## Crystals that contain hafnium: volumes per atom

Below are the volumes per atom of 9 crystals that contain hafnium. We calculated them with PBEsol+D3(BJ), using VASP 6.6.1. Bear in mind that the mean atomic mass is not a computed value. The formula fixes it.

```
crystal             mean atomic mass (u)  volume per atom (Å³)
HfTe2 (CdI2 type)                    145                  26.4
HfS2 (CdI2 type)                      81                  20.2
HfRu3 (Cu3Au type)                   120                  14.4
HfN (zinc blende)                     96                  14.1
HfB (rock salt)                       95                  13.4
HfO2 (rutile)                         70                  12.2
HfO2 (P2_12_12)                       70                  10.4
HfO2 (Pnma)                           70                   9.5
HfH3 (I4/mmm)                         45                   6.6
```

Crystals with a higher mean atomic mass tend to have a larger volume per atom as well. The rule is not strict. HfN and HfS2 break the pattern. With 96 u against 81 u, HfN has the higher mean atomic mass. Its volume per atom of 14.1 Å³ is smaller than the 20.2 Å³ of HfS2. 3 crystals in the table contain oxygen. Their mean volume per atom is 10.7 Å³. The rest average 15.8 Å³.